The values of volumes per atom below were calculated, not measured. They cover 12 crystals that contain carbon and were obtained with PBEsol in GPAW. The mean atomic mass is not a result of the calculations. It follows from the formula.

```
crystal	volume per atom (Å³)	mean atomic mass (u)
TiAlMo2C2 (P6_3/mmc)	11.89	48.46
Si5C3 (P3m1)	12.35	22.06
TaNbSiC (R3m)	13.86	78.49
Ta2CS (Amm2)	14.21	101.49
ZrHfTa2NbC5 (Imm2)	11.52	78.46
ZrSi3SnC3 (P3m1)	14.40	41.28
Ta2NbC3 (C2/m)	10.97	81.81
Si5GeC2 (Amm2)	14.77	29.63
Sn3C5 (P-43m)	12.76	52.02
Nb3VC4 (Pm-3m)	10.53	47.21
Sc3SnC (Pm-3m)	17.98	53.12
Ti4C3N (Pm-3m)	9.77	30.19
```

The volume per atom and the mean atomic mass show no clear relation in this table. Ta2CS and ZrSi3SnC3 have nearly the same volume per atom, 14.21 Å³ and 14.40 Å³. Their mean atomic mass differs clearly: 101.49 u against 41.28 u.